Calculated substitution energy and gap between filled and empty levels of selenium-doped crystals that contain sulfur

For 6 selenium-doped crystals that contain sulfur, the substitution energy and gap between filled and empty levels were obtained from PBE calculations carried out with Quantum ESPRESSO 7.5, and the results are collected in the following table.

```
crystal  crystal structure                      defect  substitution energy (eV)  gap between filled and empty levels (eV)
Cu3AuSO                R3m  Se-doped, cell of 24 atoms                       0.5                                       1.1
Zn2TeS                 R3m  Se-doped, cell of 28 atoms                       0.0                                       0.3
S                   P3_121  Se-doped, cell of 27 atoms                       0.1                                       2.3
CaS            zinc blende  Se-doped, cell of 32 atoms                       0.3                                       3.4
AgBiS                 Pnma  Se-doped, cell of 24 atoms                      -0.1                                       0.0
PbS              rock salt  Se-doped, cell of 32 atoms                       0.0                                       0.5
```

A higher substitution energy is usually accompanied by a larger gap between filled and empty levels in this table. Not every crystal fits. Se-doped Cu3AuSO has a higher substitution energy than Se-doped S (0.5 eV against 0.1 eV), but a smaller gap between filled and empty levels (1.1 eV against 2.3 eV).

Only neutral defects are treated, and the energies assume that atoms are exchanged with the pure elements.